# Results for crystals that contain silicon: density and volume per atom

Listed below are 16 crystals that contain silicon with their density and volume per atom, as obtained from LDA calculations in VASP. Unlike the other columns, the mean atomic mass is determined by the composition alone and does not come from the calculations.

| crystal | structure | density (g/cm³) | mean atomic mass (u) | volume per atom (Å³) |
|---|---|---|---|---|
| ScSi | R-3m | 3.3 | 37 | 18.23 |
| MoSi2 | P6_222 | 6.5 | 51 | 13.05 |
| VSi2 | P6_222 | 4.9 | 36 | 12.20 |
| VSi | rock salt | 4.8 | 40 | 13.79 |
| Si3Sn | Cu3Au type | 4.8 | 51 | 17.54 |
| Mo3Si | Pm-3n | 9.2 | 79 | 14.18 |
| SiO2 | P6_422 | 2.5 | 20 | 13.52 |
| YOs2Si2 | I4/mmm | 10.8 | 105 | 16.17 |
| MoSi2 | I4/mmm | 6.4 | 51 | 13.09 |
| Mg2Si | antifluorite | 2.1 | 26 | 20.35 |
| Ti3Si | P6_3/mmc | 4.9 | 43 | 14.67 |
| Cu2HgSiSe4 | Pmn2_1 | 6.5 | 84 | 21.46 |
| NbSi2 | P6_222 | 5.8 | 50 | 14.15 |
| TaSi2 | P6_222 | 9.3 | 79 | 14.09 |
| WSi2 | I4/mmm | 10.1 | 80 | 13.18 |
| Ti5Si | R32 | 4.9 | 45 | 15.22 |

The largest volume per atom in the table is found for Cu2HgSiSe4 (21.46 Å³), the smallest for VSi2 (12.20 Å³). Within this set of crystals, the volume per atom cannot be inferred from the density, since no clear connection between the two is present. Mean atomic mass (in u) divided by volume per atom (in Å³) gives the density once the result is multiplied by 1.6605, which yields g/cm³. MoSi2 (I4/mmm) and Cu2HgSiSe4 have nearly the same density (6.4 g/cm³ and 6.5 g/cm³), but clearly different values of the volume per atom (13.09 Å³ and 21.46 Å³). When one element is exchanged for the next heavier member of its group, as in VSi2 12.20 Å³, NbSi2 14.15 Å³, TaSi2 14.09 Å³, the volume per atom increases at some steps and decreases at others.

Volumes from LDA are usually slightly smaller than measured ones, which makes the densities slightly too high.